We calculated the electronic permittivity and birefringence for 15 crystals of three elements, using r2SCAN+D3(BJ) in the unnamed code, and collected the results in the table that follows. The crystal structures were relaxed beforehand with r2SCAN, and these calculations start from those structures. Unlike the other columns, the mean atomic mass follows from the formula alone.

| crystal | electronic relative permittivity | mean atomic mass (u) | birefringence, extraordinary less ordinary index |
|---|---|---|---|
| Rb3NbO8 (I-42m) | 2.67 | 39.8 | -0.0006 |
| Na3NbO8 (I-42m) | 2.75 | 24.2 | 0.0495 |
| ScAl3O6 (R-3) | 3.32 | 22.2 | -0.1138 |
| MgSnO3 (R-3) | 3.57 | 38.2 | -0.0889 |
| K3SbS4 (I-43m) | 3.68 | 45.9 | 0.0000 |
| MgHfO3 (R-3) | 3.71 | 50.2 | -0.1364 |
| LuVO4 (I4_1/amd) | 4.15 | 48.3 | 0.1792 |
| HfCdO3 (R-3) | 4.29 | 67.8 | -0.0817 |
| ZnGeO3 (R3c) | 4.29 | 37.2 | -0.0251 |
| LaNbO4 (I4_1/a) | 4.33 | 49.3 | -0.0492 |
| Na3SbS4 (I-43m) | 4.37 | 39.9 | 0.0000 |
| LiNbO3 (R3c) | 4.90 | 29.6 | -0.0572 |
| Y2CdS4 (spinel) | 5.52 | 59.8 | 0.0000 |
| Ga2TeS2 (I4_1md) | 5.83 | 66.2 | -0.0823 |
| Sc2InN3 (P-3m1) | 8.38 | 41.1 | -0.0485 |

If you run down the column, LuVO4 has the highest birefringence at 0.1792, and MgHfO3 has the lowest at -0.1364. In this table the mean atomic mass and the birefringence don't show any clear relation to each other.